Calculated volume per atom, density and band gap of crystals of space group Pm that contain phosphorus

We calculated the volume per atom, density and band gap of 6 crystals of space group Pm that contain phosphorus with PBE. The calculations used Quantum ESPRESSO. The table gives the results.

```
crystal       volume per atom (Å³)  density (g/cm³)  band gap (eV)
Ga4AsP2N                    18.879             4.73            0.0
Al3GaAs2P2                  22.167             3.39            1.5
AlGa2InAs2P2                23.495             4.36            0.6
GaInAsP                     24.974             4.83            0.0
In4AsP3                     27.141             4.80            0.2
In4SbAs2P                   30.405             5.20            0.0
```

A trend links the two properties. When the density is higher, the band gap is usually smaller. An exception is In4AsP3. Its density of 4.80 g/cm³ is higher than the 4.73 g/cm³ of Ga4AsP2N. Its band gap of 0.2 eV is larger than the 0.0 eV of Ga4AsP2N. Calculations of this kind cannot confirm that each crystal can be made. Some of them exist only on paper.